**Calculated surface energy, electron affinity, mean nearest-neighbour distance and ionisation energy for films that contain niobium**

The table below lists the surface energy, electron affinity, mean nearest-neighbour distance and ionisation energy of 17 films that contain niobium, all calculated with PBE in Quantum ESPRESSO 7.5.

| crystal | crystal structure | film | surface energy (J/m²) | electron affinity (eV) | mean nearest-neighbour distance (Å) | ionisation energy (eV) |
|---|---|---|---|---|---|---|
| Y2ScNbO7(010) | Cm | 14.4 Å | 1.173 | 1.786 | 1.965 | 5.46 |
| Ba2LaNbO6(010) | C2/m | 12.3 Å | 0.909 | 2.462 | 2.175 | 4.97 |
| NaNbO2(11-20) | P6_3/mmc | 7.4 Å | 1.720 | 2.551 | 2.103 | 2.60 |
| Ba2YNbO6(110) | Fm-3m | 6.0 Å | 1.121 | 2.764 | 2.124 | 5.01 |
| LiNbO2(11-20) | P6_3/mmc | 5.8 Å | 2.071 | 2.844 | 1.974 | 2.92 |
| YNbO4(010) | Imm2 | 9.9 Å | 0.715 | 3.236 | 1.948 | 6.68 |
| ScNbO4(001) | I4_1/a | 5.3 Å | 0.557 | 3.379 | 1.915 | 7.11 |
| TaNbO5(010) | Cm | 3.9 Å | 0.525 | 3.970 | 1.857 | 6.74 |
| Nb2AsP(010) | Pc | 14.5 Å | 1.864 | 3.998 | 2.535 | 4.04 |
| NbSiC2(11-20) | R3m | 6.4 Å | 1.680 | 4.048 | 1.896 | 4.10 |
| TiNbO4(001) | P2_1/c | 5.1 Å | 0.884 | 4.244 | 1.891 | 4.39 |
| NbVO5(100) | Pmn2_1 | 3.7 Å | 0.420 | 4.604 | 1.742 | 7.05 |
| Nb3N5(001) | Cmcm | 5.2 Å | 1.483 | 4.887 | 1.936 | 5.39 |
| NbCrO4(110) | I4_1md | 9.4 Å | 0.892 | 5.210 | 1.900 | 6.00 |
| NbBO4(110) | I4_1/amd | 8.9 Å | 1.207 | 5.224 | 1.575 | 7.87 |
| NbMnO4(100) | I-4m2 | 7.9 Å | 0.416 | 5.672 | 1.899 | 5.73 |
| Li2NbBiO6(11-20) | R-3 | 7.9 Å | 0.908 | 6.136 | 1.948 | 7.03 |

The ionisation energy is highest for NbBO4(110), at 7.87 eV, and lowest for NaNbO2(11-20), at 2.60 eV. Compare the surface energy with the ionisation energy: where the first is higher, the second is usually lower.

A counterexample is found in NbBO4(110) and NbMnO4(100): 1.207 J/m² against 0.416 J/m² in surface energy, so NbBO4(110) has the higher surface energy, but 7.87 eV against 5.73 eV in ionisation energy, so its ionisation energy is higher. Another case that goes against the trend involves Y2ScNbO7(010) and TiNbO4(001). Although the surface energy of Y2ScNbO7(010) (1.173 J/m²) is higher than that of TiNbO4(001) (0.884 J/m²), the ionisation energy of Y2ScNbO7(010) (5.46 eV) is higher than that of TiNbO4(001) (4.39 eV).